**Table of band gaps for crystals that contain molybdenum**

The band gaps given here for 7 crystals that contain molybdenum came from PBEsol calculations run in SIESTA 5.4.2. Relaxed structures were taken from prior PBE+D3(BJ) calculations. No calculation was needed for the mean atomic mass, which followed from the formula.

| crystal | structure | mean atomic mass (u) | band gap (eV) |
|---|---|---|---|
| ReMoSe2S2 | Cm | 84.0 | 0.000 |
| MoS2 | P6_3/mmc | 53.4 | 0.729 |
| WMoSeS3 | P3m1 | 75.8 | 0.700 |
| WMo2S6 | Cm | 63.1 | 0.783 |
| MoSeS | P6_3mc | 69.0 | 0.665 |
| ZrMoTe2Se2 | Cm | 100.1 | 0.000 |
| WMoSe2S2 | Pm | 83.6 | 0.703 |

The 3 crystals that contain tungsten had a mean band gap of 0.729 eV, the others one of 0.349 eV. A larger band gap tended to go with a lower mean atomic mass in this table. An example that did not follow was WMoSe2S2 against MoSeS. The band gap was 0.703 eV for WMoSe2S2 and 0.665 eV for MoSeS, yet the mean atomic mass of WMoSe2S2 (83.6 u) was higher than that of MoSeS (69.0 u).